# Calculated minimum optical phonon frequency, Debye temperature and lattice parameter a: crystals of space group Imm2

Calculated minimum optical phonon frequency, Debye temperature and lattice parameter a are given here for 15 crystals of space group Imm2. The method is Stillinger-Weber, and the program is LAMMPS.

| crystal | min. optical phonon at Γ (cm⁻¹) | elastic Debye temperature (K) | a (Å) |
|---|---|---|---|
| Zn4CdTeSe4 | 50.1 | 258 | 4.10 |
| Hg3TeSeS | 49.5 | 159 | 4.32 |
| ZnCdHgTe3 | 48.5 | 173 | 4.48 |
| CdHg4S5 | 50.1 | 223 | 4.14 |
| CdHg2S3 | 70.4 | 237 | 4.14 |
| Zn7SeS6 | 49.0 | 303 | 3.86 |
| Zn3Te2Se | 76.6 | 252 | 4.20 |
| Cd4HgTe5 | 39.8 | 177 | 4.58 |
| ZnCdHgSe3 | 60.2 | 220 | 4.19 |
| CdHg2Se2S | 59.3 | 205 | 4.22 |
| ZnCdHgS3 | 66.5 | 261 | 4.04 |
| Hg5Te4S | 33.3 | 144 | 4.47 |
| Zn2CdHg2Te5 | 33.4 | 171 | 4.46 |
| ZnHg2Te3 | 46.7 | 155 | 4.47 |
| ZnHg4Te5 | 32.7 | 148 | 4.50 |

The minimum optical phonon frequency ranges from 32.7 cm⁻¹ for ZnHg4Te5 to 76.6 cm⁻¹ for Zn3Te2Se. Where the minimum optical phonon frequency is higher, the Debye temperature is usually higher too. One exception is ZnCdHgSe3. Its minimum optical phonon frequency of 60.2 cm⁻¹ exceeds the 49.0 cm⁻¹ of Zn7SeS6. Its Debye temperature, 220 K, is nevertheless lower than the 303 K of Zn7SeS6. The comparison of Hg3TeSeS with Cd4HgTe5 gives one more exception. The minimum optical phonon frequency is 49.5 cm⁻¹ for Hg3TeSeS and 39.8 cm⁻¹ for Cd4HgTe5, so Hg3TeSeS has the higher value. The Debye temperature is 159 K for Hg3TeSeS and 177 K for Cd4HgTe5, which makes it lower for Hg3TeSeS. The mean minimum optical phonon frequency is 45.6 cm⁻¹ for crystals that contain tellurium. There are 9 of them. The remaining crystals average 59.2 cm⁻¹.